This table contains 7 scandium vacancies together with their outward shift of the neighbours, maximum shift of a host atom and defect formation energy. None of the values were taken from elsewhere, since I calculated all of them with MACE-MPA-0+D3(BJ) in MACE.

```
crystal,crystal structure,defect,mean outward shift of neighbours (Å),max. shift of a host atom (Å),defect formation energy (eV)
Sc2Si2O7,C2/m,"Sc vacancy, cell of 32 atoms",0.37,0.71,13.94
Sc2GaInO6,R3,"Sc vacancy (site 1 of 2), cell of 39 atoms",0.19,0.22,12.48
Y2Sc2AlN5,R3m,"Sc vacancy (site 1 of 2), cell of 29 atoms",0.17,0.17,9.28
ScAlN2,P4/mmm,"Sc vacancy, cell of 31 atoms",0.03,0.08,8.61
Sc3AlIn2N6,P4mm,"Sc vacancy (site 2 of 3), cell of 47 atoms",0.15,0.25,6.80
Sc3In2N5,R-3m,"Sc vacancy (site 1 of 2), cell of 29 atoms",0.14,0.14,6.77
ScBiTeO2,Fmm2,"Sc vacancy, −2% biaxial strain in the (110) plane, cell of 24 atoms",0.12,0.18,6.75
```

Of all the crystals in the table, the Sc vacancy in Sc2Si2O7 has the largest outward shift of the neighbours (0.37 Å) and the Sc vacancy in ScAlN2 the smallest (0.03 Å). As far as I can see, the defect formation energy tends to be higher where the outward shift of the neighbours is larger, with some exceptions. An example that breaks the pattern is the Sc vacancy in Sc3In2N5 compared with the Sc vacancy in ScAlN2. Its outward shift of the neighbours (0.14 Å) is larger than that of the Sc vacancy in ScAlN2 (0.03 Å), and still its defect formation energy (6.77 eV) is lower than the 8.61 eV of the Sc vacancy in ScAlN2. I split the table into the 3 crystals that contain oxygen and the rest. The first group has a mean outward shift of the neighbours of 0.23 Å, the second one of 0.12 Å. All defects I considered are neutral. Their energies refer to atoms exchanged with the pure elements.